# Crystals that contain silicon: volume per atom and density of states near the Fermi level

Values of volume per atom and density of states near the Fermi level are given for 13 crystals that contain silicon. All were calculated with PBEsol in the unnamed code.

| crystal | structure | volume per atom (Å³) | DOS within 0.2 eV of the Fermi level (states/eV per atom) |
|---|---|---|---|
| NiSi | P6_3/mmc | 14.950 | 0.48 |
| HfNi2Si2 | I4/mmm | 13.238 | 0.53 |
| WMoSi2Ge2 | Amm2 | 14.083 | 0.14 |
| Ti3VSi2Ge2 | Pmmm | 14.483 | 0.67 |
| TiTaMo2Si4 | Pmm2 | 14.789 | 0.42 |
| Pd6SiGe2 | P-62m | 14.411 | 0.23 |
| Ti3MoSi4 | Pmm2 | 14.485 | 0.51 |
| Ti3WSi2Ge2 | Pmmm | 14.831 | 0.57 |
| Ni6SiGe2 | P-62m | 11.294 | 0.32 |
| Zr2Si | P-62m | 19.267 | 0.79 |
| Sc2Si | P-62m | 19.575 | 1.33 |
| Ti2Si | P-62m | 15.328 | 0.57 |
| Ti3NbSi2Ge2 | Pmmm | 15.191 | 0.61 |

The table shows a tendency for the density of states near the Fermi level to be higher in crystals whose volume per atom is larger. Against the trend, NiSi, although its volume per atom (14.950 Å³) is larger than that of Ti3VSi2Ge2 (14.483 Å³), has a density of states near the Fermi level of 0.48 states/eV per atom, which is lower than the 0.67 states/eV per atom of Ti3VSi2Ge2. For Zr2Si and Sc2Si, the volume per atom is 19.267 Å³ and 19.575 Å³ respectively, nearly the same, whereas the density of states near the Fermi level is 0.79 states/eV per atom and 1.33 states/eV per atom. Averaged over the 3 crystals that contain nickel, the volume per atom is 13.161 Å³. Over the others it is 15.644 Å³.